Tabulated formation energy and Fermi velocity of crystals of three elements

Listed below are 15 crystals of three elements together with their formation energy and Fermi velocity. These values were obtained from r2SCAN+D3(BJ) calculations in VASP.

| crystal | formation energy (eV/atom) | mean Fermi velocity (×10⁵ m/s) |
|---|---|---|
| GaInTe2 (P4/mmm) | -0.299 | 8.0 |
| SnTeS (R3m) | -0.047 | 6.1 |
| GeTeSe (P3m1) | -0.013 | 5.7 |
| In2BiAs (P4mm) | -0.026 | 5.4 |
| AgSe2N (Imm2) | 0.544 | 5.2 |
| Cu2TeS (P4mm) | -0.141 | 4.4 |
| PtTeS (R3m) | -0.041 | 4.0 |
| ZnGeN2 (P-6m2) | 0.613 | 3.5 |
| TiSeS (P3m1) | -1.446 | 2.8 |
| InAgO2 (P4/mmm) | -0.717 | 2.3 |
| NbSeS (R3m) | -1.126 | 2.2 |
| ScAgO2 (P4/mmm) | -1.839 | 2.1 |
| TlAgO2 (R-3m) | -0.592 | 2.1 |
| NbTeS (R3m) | -0.879 | 2.1 |
| AlAuO2 (P4/mmm) | -1.263 | 1.9 |

As a rule, though not without exceptions, the crystals with the higher Fermi velocity are also those with the higher formation energy. The tendency is not followed by GaInTe2 and ZnGeN2. Here GaInTe2 has the higher Fermi velocity, 8.0 ×10⁵ m/s compared with 3.5 ×10⁵ m/s, while its formation energy of -0.299 eV/atom is lower than the value of 0.613 eV/atom for ZnGeN2. The results for TiSeS and TlAgO2 do not follow the tendency either. TiSeS shows the higher Fermi velocity of the two (2.8 ×10⁵ m/s compared with 2.1 ×10⁵ m/s), whereas its formation energy, at -1.446 eV/atom, is lower than the value of -0.592 eV/atom obtained for TlAgO2. Averaged over the 4 crystals that contain oxygen, the Fermi velocity is 2.1 ×10⁵ m/s. For the others, the average is 4.5 ×10⁵ m/s. The highest Fermi velocity in the table belongs to GaInTe2 (8.0 ×10⁵ m/s). The lowest belongs to AlAuO2 (1.9 ×10⁵ m/s).